### Band gap, effective hole mass and effective electron mass of crystals of three elements

Below are the band gap, effective hole mass and effective electron mass of 9 crystals of three elements. Each value was computed with RPBE in Quantum ESPRESSO. The crystal structures were relaxed beforehand with PBE.

| crystal | structure | band gap (eV) | hole mass (mₑ) | electron mass (mₑ) |
|---|---|---|---|---|
| Al2SbAs | R3m | 0.4 | 0.189 | 0.09 |
| Al3InAs4 | P-43m | 1.2 | 0.196 | 0.09 |
| Al4AsP3 | P-43m | 1.4 | 0.319 | 0.31 |
| Al4As3P | P-43m | 1.5 | 0.261 | 0.31 |
| ScInN2 | R-3m | 1.9 | 0.427 | 0.74 |
| Ca3Se2S | P3m1 | 2.2 | 0.704 | 0.60 |
| Ga3AlN4 | Pm | 2.3 | 0.582 | 0.21 |
| AlInO3 | R3c | 2.4 | 2.648 | 0.29 |
| Si5GeN8 | Pm | 4.0 | 1.126 | 0.48 |

The effective hole mass is largest for AlInO3 (2.648 mₑ) and smallest for Al2SbAs (0.189 mₑ). As a rule, a larger band gap goes with a larger effective hole mass, though not in every case. The tendency does not hold for Al4As3P and Al4AsP3. The band gap of Al4As3P, 1.5 eV, is larger than that of Al4AsP3, 1.4 eV, but its effective hole mass, 0.261 mₑ, is smaller than the 0.319 mₑ of Al4AsP3. Averaged over the 4 crystals that contain arsenic, the effective hole mass is 0.241 mₑ, compared with 1.097 mₑ for the rest.